Calculations with PBE+D3(BJ) in GPAW yield the formation energy and band gap of the 9 crystals of space group Pm that contain oxygen in the table. The mean atomic mass comes from the formula, not from the calculations.

| crystal | formation energy (eV/atom) | mean atomic mass (u) | band gap (eV) |
|---|---|---|---|
| Nb2SbAsO8 | -1.99 | 42.5 | 2.371 |
| CrMoO6 | -1.74 | 30.5 | 1.988 |
| CrWO6 | -1.81 | 41.5 | 1.908 |
| SnPb3O4 | -1.18 | 100.5 | 1.572 |
| MgSn5O6 | -1.42 | 59.5 | 0.906 |
| CrTeO6 | -1.07 | 34.4 | 0.852 |
| MgCdSn2O4 | -1.48 | 54.8 | 0.550 |
| CuSnO2 | -0.78 | 53.6 | 0.000 |
| CdSn5O6 | -1.25 | 66.8 | 0.000 |

Crystals with a larger band gap tend to have a lower formation energy. An exception is SnPb3O4: its band gap is larger than that of MgCdSn2O4 (1.572 eV against 0.550 eV), yet its formation energy is higher (-1.18 eV/atom against -1.48 eV/atom). CrTeO6 likewise departs from the trend. With a larger band gap than CdSn5O6 (0.852 eV against 0.000 eV), it has a formation energy that is higher, -1.07 eV/atom against -1.25 eV/atom. Averaged over the 5 crystals that contain tin, the band gap is 0.606 eV, against 1.780 eV for the rest.